**Crystals that contain germanium compared by band gaps**

For 7 crystals that contain germanium, we calculated the band gaps with revPBE in GPAW, and the results are listed in the table. Before these calculations, the structures had been relaxed with PBE, which is not the method used for the values here. Do not confuse the mean atomic mass with the calculated values. It is taken from the formula. As a rule, band gaps from revPBE are smaller than those found by measurement.

| crystal | structure | band gap (eV) | mean atomic mass (u) |
|---|---|---|---|
| GeC7 | P-43m | 2.48 | 19.59 |
| HfGeO4 | P2_1/c | 2.45 | 52.52 |
| GeO2 | Pbcn | 1.54 | 34.88 |
| Hf3GeO8 | Pmmm | 1.52 | 61.34 |
| Si14GeSn | P-42m | 0.37 | 36.53 |
| GePbC2 | R3m | 0.00 | 75.96 |
| ScGeSbTe2Se2 | I-4m2 | 0.00 | 93.21 |

Compare mean atomic mass and band gap and you find that the higher the mean atomic mass, the smaller the band gap, in most but not all cases. A counterexample is HfGeO4, which has a higher mean atomic mass than GeO2 (52.52 u against 34.88 u) and still a band gap that is larger (2.45 eV against 1.54 eV). The mean band gap is 1.84 eV for the 3 crystals that contain oxygen and 0.71 eV for all the others.